**Table of Young's modulus, mean nearest-neighbour distance and bulk modulus: crystals of space group Pm**

Below are 8 crystals of space group Pm. Their Young's modulus, mean nearest-neighbour distance and bulk modulus come from PET-OMAD-S+D3(BJ) calculations run in UPET 0.3.1.

| crystal | Young's modulus (GPa) | mean nearest-neighbour distance (Å) | bulk modulus (GPa) |
|---|---|---|---|
| SiGeSnN4 | 172.5 | 1.81 | 156.49 |
| HfSi2GeO8 | 382.9 | 1.83 | 260.93 |
| Ge5SnN8 | 161.4 | 1.84 | 133.49 |
| Si7GeC8 | 411.4 | 1.88 | 215.62 |
| Ta3SbO10 | 174.9 | 1.92 | 203.53 |
| AlGa2BiN4 | 135.6 | 1.95 | 152.72 |
| Mg3ZnCd4S8 | 46.1 | 2.41 | 64.00 |
| Cd2Hg2Te3S | 32.8 | 2.64 | 48.67 |

Of the crystals in the table, Cd2Hg2Te3S has the largest mean nearest-neighbour distance, 2.64 Å, and SiGeSnN4 the smallest, 1.81 Å. Sorting by Young's modulus roughly sorts by mean nearest-neighbour distance as well, but in the opposite direction. Compare Si7GeC8 and SiGeSnN4: the Young's modulus is 411.4 GPa for Si7GeC8 and 172.5 GPa for SiGeSnN4, while the mean nearest-neighbour distance is 1.88 Å and 1.81 Å. So here the higher Young's modulus goes with the larger mean nearest-neighbour distance.